The table lists effective electron mass, minimum direct gap and effective hole mass for 7 crystals of space group C2/m, calculated with r2SCAN+rVV10 in VASP. The geometries were taken from a previous relaxation with r2SCAN+D3(BJ).

| crystal | electron mass (mₑ) | minimum direct gap (eV) | hole mass (mₑ) |
|---|---|---|---|
| Pt3SnS8 | 0.495 | 1.47 | 1.1 |
| Bi6Te7Se2 | 0.135 | 0.73 | 0.2 |
| BiBr | 0.216 | 0.94 | 0.5 |
| Ga2SeS | 0.180 | 1.65 | 0.4 |
| BiI | 0.198 | 0.95 | 0.5 |
| PtSn2S6 | 0.457 | 1.74 | 0.8 |
| Al2GaTe3 | 0.359 | 1.75 | 0.5 |

Pt3SnS8 has the largest effective electron mass, at 0.495 mₑ. Bi6Te7Se2 has the smallest, at 0.135 mₑ. Where the effective electron mass is larger, the effective hole mass is usually larger too. Mean effective electron mass: 0.183 mₑ for the 3 crystals that contain bismuth, 0.373 mₑ for the remaining ones.